## Computed volume per atom and band gap for crystals that contain potassium

The table below collects the volume per atom and band gap for 17 crystals that contain potassium, computed with LDA in SIESTA 5.4.2. One column doesn't come from the calculations at all. The mean atomic mass follows directly from each formula.

```json
[
  {"crystal": "KNO3", "structure": "Pnma", "volume per atom (Å³)": 13.451, "mean atomic mass (u)": 20, "band gap (eV)": 2.562},
  {"crystal": "KC", "structure": "I4_1/acd", "volume per atom (Å³)": 24.215, "mean atomic mass (u)": 26, "band gap (eV)": 3.201},
  {"crystal": "KC", "structure": "Immm", "volume per atom (Å³)": 24.077, "mean atomic mass (u)": 26, "band gap (eV)": 3.340},
  {"crystal": "KScO2", "structure": "R-3m", "volume per atom (Å³)": 12.959, "mean atomic mass (u)": 29, "band gap (eV)": 3.535},
  {"crystal": "KAlRu2O6", "structure": "Imm2", "volume per atom (Å³)": 10.383, "mean atomic mass (u)": 36, "band gap (eV)": 0.000},
  {"crystal": "KCl", "structure": "CsCl type", "volume per atom (Å³)": 24.300, "mean atomic mass (u)": 37, "band gap (eV)": 5.162},
  {"crystal": "K4ZnP2", "structure": "R-3m", "volume per atom (Å³)": 31.479, "mean atomic mass (u)": 41, "band gap (eV)": 0.997},
  {"crystal": "KAgF3", "structure": "P4/mmm", "volume per atom (Å³)": 15.254, "mean atomic mass (u)": 41, "band gap (eV)": 0.000},
  {"crystal": "KSbO3", "structure": "R-3", "volume per atom (Å³)": 15.033, "mean atomic mass (u)": 42, "band gap (eV)": 2.649},
  {"crystal": "K2PdO2", "structure": "Immm", "volume per atom (Å³)": 16.046, "mean atomic mass (u)": 43, "band gap (eV)": 1.352},
  {"crystal": "KNbS3", "structure": "Amm2", "volume per atom (Å³)": 22.268, "mean atomic mass (u)": 46, "band gap (eV)": 0.000},
  {"crystal": "KMgAs", "structure": "P4/nmm", "volume per atom (Å³)": 25.235, "mean atomic mass (u)": 46, "band gap (eV)": 1.266},
  {"crystal": "KLiTa2O6", "structure": "R3", "volume per atom (Å³)": 11.768, "mean atomic mass (u)": 50, "band gap (eV)": 2.822},
  {"crystal": "KTaO3", "structure": "Cmmm", "volume per atom (Å³)": 12.848, "mean atomic mass (u)": 54, "band gap (eV)": 2.047},
  {"crystal": "KTaO3", "structure": "R-3", "volume per atom (Å³)": 14.386, "mean atomic mass (u)": 54, "band gap (eV)": 4.563},
  {"crystal": "KMgSb", "structure": "P4/nmm", "volume per atom (Å³)": 29.772, "mean atomic mass (u)": 62, "band gap (eV)": 1.318},
  {"crystal": "KAu5", "structure": "P6/mmm", "volume per atom (Å³)": 20.544, "mean atomic mass (u)": 171, "band gap (eV)": 0.000}
]
```

If we look down the volume per atom column, K4ZnP2 has the largest volume per atom, 31.479 Å³, while KAlRu2O6 has the smallest volume per atom, 10.383 Å³. Knowing the band gap of one of these crystals wouldn't let us guess its volume per atom with any confidence. Here's one grouping: 8 crystals that contain oxygen, with a mean volume per atom of 13.359 Å³, and the others, with a mean of 24.127 Å³.